Calculated volume per atom and net spin moment per atom of crystals that contain molybdenum

Calculations with VASP 6.6.1 at the r2SCAN level furnish the volume per atom and net spin moment per atom of the 16 crystals that contain molybdenum collected in the following table. These results do not show that all of the crystals can be made. Some of them have so far been described only on paper.

```json
[
  {"crystal": "Co3Mo", "structure": "Cu3Au type", "volume per atom (Å³)": 11.3, "net moment per atom (μB)": 0.289},
  {"crystal": "V2WMoO10", "structure": "P-4", "volume per atom (Å³)": 13.3, "net moment per atom (μB)": 0.143},
  {"crystal": "InMoO4", "structure": "Cmmm", "volume per atom (Å³)": 12.1, "net moment per atom (μB)": 0.167},
  {"crystal": "HfTi2MoO8", "structure": "Pmmm", "volume per atom (Å³)": 11.2, "net moment per atom (μB)": 0.167},
  {"crystal": "HfTiNbMoO8", "structure": "P2", "volume per atom (Å³)": 12.9, "net moment per atom (μB)": 0.250},
  {"crystal": "Ba2CoMoO6", "structure": "Fm-3m", "volume per atom (Å³)": 13.1, "net moment per atom (μB)": 0.300},
  {"crystal": "CsIn2MoF6", "structure": "Fm-3m", "volume per atom (Å³)": 21.8, "net moment per atom (μB)": 0.300},
  {"crystal": "Ba2MnMoO6", "structure": "Fm-3m", "volume per atom (Å³)": 13.7, "net moment per atom (μB)": 0.500},
  {"crystal": "Al2FeCo4Mo", "structure": "R-3m", "volume per atom (Å³)": 12.0, "net moment per atom (μB)": 1.000},
  {"crystal": "Ba2NiMoO6", "structure": "Fm-3m", "volume per atom (Å³)": 13.1, "net moment per atom (μB)": 0.200},
  {"crystal": "Mn3MoO6", "structure": "R-3", "volume per atom (Å³)": 11.6, "net moment per atom (μB)": 1.500},
  {"crystal": "Hf2TiMoO8", "structure": "Pmm2", "volume per atom (Å³)": 10.4, "net moment per atom (μB)": 0.167},
  {"crystal": "RbIn2MoF6", "structure": "Fm-3m", "volume per atom (Å³)": 19.9, "net moment per atom (μB)": 0.300},
  {"crystal": "KIn2MoF6", "structure": "Fm-3m", "volume per atom (Å³)": 18.5, "net moment per atom (μB)": 0.300},
  {"crystal": "ZrCr2MoN4", "structure": "P3m1", "volume per atom (Å³)": 10.2, "net moment per atom (μB)": 0.707},
  {"crystal": "RuMo", "structure": "CsCl type", "volume per atom (Å³)": 15.0, "net moment per atom (μB)": 0.634}
]
```

Of the crystals in the table, Mn3MoO6 has the largest net spin moment per atom, at 1.500 μB, and V2WMoO10 the smallest, at 0.143 μB. Within this table, the net spin moment per atom and the volume per atom show no clear relation to one another.